This entry collects density of states near the Fermi level, formation energy, volume per atom and band gap for 13 crystals of space group I-42m. None of the values is measured: I calculated all of them in VASP 6.6.1 with r2SCAN.

| crystal | DOS within 0.2 eV of the Fermi level (states/eV per atom) | formation energy (eV/atom) | volume per atom (Å³) | band gap (eV) |
|---|---|---|---|---|
| LaLuTi2O6 | 0.6 | -3.433 | 11.7 | 0.00 |
| RbV2SbO6 | 0.4 | -2.037 | 11.4 | 0.00 |
| BaNbAl2O6 | 0.5 | -2.833 | 10.6 | 0.00 |
| Au3AsS4 | 0.1 | 0.095 | 22.1 | 0.00 |
| ZnCu2PbS4 | 0.2 | -0.482 | 20.6 | 0.00 |
| KNb2BiO6 | 0.3 | -2.339 | 13.0 | 0.00 |
| In2CdGeBi4 | 0.1 | 0.031 | 36.7 | 0.00 |
| SrLaTi2O6 | 0.3 | -3.559 | 12.1 | 0.00 |
| SrCaNb2O6 | 0.3 | -3.105 | 12.8 | 0.00 |
| Cu2HgPbTe4 | 0.2 | -0.161 | 31.2 | 0.00 |
| BeAg2PbS4 | 0.2 | -0.399 | 21.8 | 0.00 |
| Cu2HgPbS4 | 0.2 | -0.295 | 22.2 | 0.00 |
| CdAu2GeTe4 | 0.1 | -0.155 | 31.6 | 0.00 |

On the whole, the volume per atom is smaller where the density of states near the Fermi level is higher. Cu2HgPbTe4 has a higher density of states near the Fermi level than Au3AsS4 (0.2 states/eV per atom against 0.1 states/eV per atom), yet its volume per atom is larger: 31.2 Å³ against 22.1 Å³. Taking only the 6 crystals that contain oxygen, I get a mean volume per atom of 11.9 Å³. For the rest the mean is 26.6 Å³.